Bulk modulus and Debye temperature in crystals of space group Imm2, computed values

Using UPET 0.3.1 with PET-OMAD-S+D3(BJ), bulk modulus and Debye temperature were calculated for 12 crystals of space group Imm2. The table gives the results.

| crystal | bulk modulus (GPa) | elastic Debye temperature (K) |
|---|---|---|
| GaIn2AsN2 | 110 | 333 |
| Al4B4SbAsP6 | 106 | 518 |
| Ga5As2P3 | 78 | 361 |
| Ga5As3P2 | 75 | 339 |
| Zn5TeSeS3 | 73 | 296 |
| Al2In5As6N | 70 | 269 |
| In3AsP2 | 66 | 267 |
| AlIn2SbAs2 | 57 | 240 |
| Zn2CdHg2Te5 | 49 | 158 |
| ZnHg2Te3 | 48 | 142 |
| ZnCd2Te3 | 48 | 175 |
| GaIn2Sb3 | 47 | 202 |

Of all entries, GaIn2AsN2 has the highest bulk modulus (110 GPa) and GaIn2Sb3 the lowest (47 GPa). Crystals with a higher Debye temperature mostly have a higher bulk modulus as well, though not in every case. Not every pair fits. Ga5As2P3 has 361 K for the Debye temperature and GaIn2AsN2 has 333 K, but the bulk modulus of Ga5As2P3 (78 GPa) is lower than that of GaIn2AsN2 (110 GPa). Mean bulk modulus: 80 GPa for the 7 crystals that contain arsenic, 53 GPa for all others.